# Maximum instantaneous d-shell moment and Sommerfeld coefficient of crystals that contain molybdenum

The table below lists maximum instantaneous d-shell moment and Sommerfeld coefficient for 6 crystals that contain molybdenum. These are calculated values, obtained with PBEsol+DMFT using w2dynamics. For the structures themselves, a relaxation with r2SCAN was done first, and these calculations start from it. The DMFT results are for the paramagnetic state at 600 K. The mean atomic mass in the table is not a calculated result. It follows directly from the formula.

| crystal | structure | max. instantaneous moment of a d shell (μB) | Sommerfeld coefficient γ (mJ/(K²·mol of atoms)) | mean atomic mass (u) |
|---|---|---|---|---|
| VMoSi4 | C2/m | 1.82 | 0.95 | 43 |
| AlPtMo6 | Pm-3 | 1.77 | 1.31 | 100 |
| WMoSi4 | P4/nmm | 1.66 | 0.16 | 65 |
| MoSi3C4 | P3m1 | 1.74 | 0.40 | 29 |
| Nb2Mo2CN3 | P3m1 | 1.68 | 0.72 | 54 |
| HfNb2MoC4 | C2/m | 1.74 | 1.06 | 64 |

Crystals with a larger maximum instantaneous d-shell moment tend to have a larger Sommerfeld coefficient as well, though this is a tendency rather than a strict rule. An example that does not fit is VMoSi4 against AlPtMo6: 1.82 μB against 1.77 μB in maximum instantaneous d-shell moment, but 0.95 mJ/(K²·mol of atoms) against 1.31 mJ/(K²·mol of atoms) in Sommerfeld coefficient, so the Sommerfeld coefficient of VMoSi4 is smaller. Of all the entries, VMoSi4 comes out with the largest maximum instantaneous d-shell moment (1.82 μB) and WMoSi4 with the smallest (1.66 μB).